# Formation energy and maximum atomic spin moment of crystals that contain aluminium

Here we have 14 crystals that contain aluminium, and for each one the formation energy and maximum atomic spin moment were calculated with PBE, using GPAW.

<table>
<tr><th>crystal</th><th>structure</th><th>formation energy (eV/atom)</th><th>max. spin moment of an atom (μB)</th></tr>
<tr><td>AlCo2Ag2Bi</td><td>P3m1</td><td>0.18</td><td>1.42</td></tr>
<tr><td>ZnCrAlFe</td><td>P4mm</td><td>0.03</td><td>2.60</td></tr>
<tr><td>Al3Co2Cu3</td><td>P-6m2</td><td>−0.15</td><td>0.23</td></tr>
<tr><td>Mn6AlGaC2</td><td>P4/mmm</td><td>−0.17</td><td>1.60</td></tr>
<tr><td>AlFe2Mo</td><td>Heusler</td><td>−0.18</td><td>0.48</td></tr>
<tr><td>AlCoNi6</td><td>P4/mmm</td><td>−0.20</td><td>1.89</td></tr>
<tr><td>Al2CoCu</td><td>P4mm</td><td>−0.22</td><td>0.69</td></tr>
<tr><td>TiAlCo4</td><td>F-43m</td><td>−0.29</td><td>0.94</td></tr>
<tr><td>AlCoCuRh</td><td>F-43m</td><td>−0.30</td><td>1.00</td></tr>
<tr><td>LiAl2FeNi2</td><td>Pm</td><td>−0.33</td><td>2.15</td></tr>
<tr><td>TiAl3Co4</td><td>Im-3m</td><td>−0.57</td><td>0.28</td></tr>
<tr><td>Al2CoNi</td><td>Pm</td><td>−0.61</td><td>0.49</td></tr>
<tr><td>Al3FeO6</td><td>R3</td><td>−2.47</td><td>3.96</td></tr>
<tr><td>La2AlFeO6</td><td>C2/m</td><td>−2.78</td><td>3.95</td></tr>
</table>

Al3FeO6 comes out with the largest maximum atomic spin moment in the table, 3.96 μB, while Al3Co2Cu3 has the smallest, 0.23 μB. Sorting by maximum atomic spin moment leaves the formation energies scattered, so for this set there is no clear link between them. The 5 crystals that contain iron have a mean maximum atomic spin moment of 2.63 μB, while the others average 0.95 μB.